## Poisson's ratio and maximum zone-centre phonon frequency without LO shift of crystals of space group P-1 that contain oxygen

For 9 crystals of space group P-1 that contain oxygen, the Poisson's ratio and maximum zone-centre phonon frequency without LO shift were calculated with rVV10. The program used was the unnamed code. The table below shows the results. The column with the mean atomic mass was not calculated. It is obtained from the formula of each crystal.

```
crystal,Poisson's ratio,"max. phonon at Γ, no LO shift (cm⁻¹)",mean atomic mass (u)
Te2H3C4NO,0.282,3054.6,31
H3Se2C4NO,0.329,3059.1,22
NiCuH4O4,0.286,3562.2,19
PH13C16O2,0.333,3153.7,8
TeH2C10O2F4,0.351,3180.1,19
VCuH4O4,0.348,3486.5,18
CoCuH4O4,0.298,3558.1,19
PdPtTe4O10,0.248,707.9,61
PH2C8OF3,0.331,3153.8,13
```

When the crystals are compared by Poisson's ratio, those with a higher Poisson's ratio mostly have a lower mean atomic mass. TeH2C10O2F4 and PH2C8OF3 do not follow this tendency. TeH2C10O2F4 has the higher Poisson's ratio (0.351 against 0.331), but its mean atomic mass is higher (19 u against 13 u). For the 5 crystals that contain carbon, the mean Poisson's ratio is 0.325, compared with 0.295 for the others.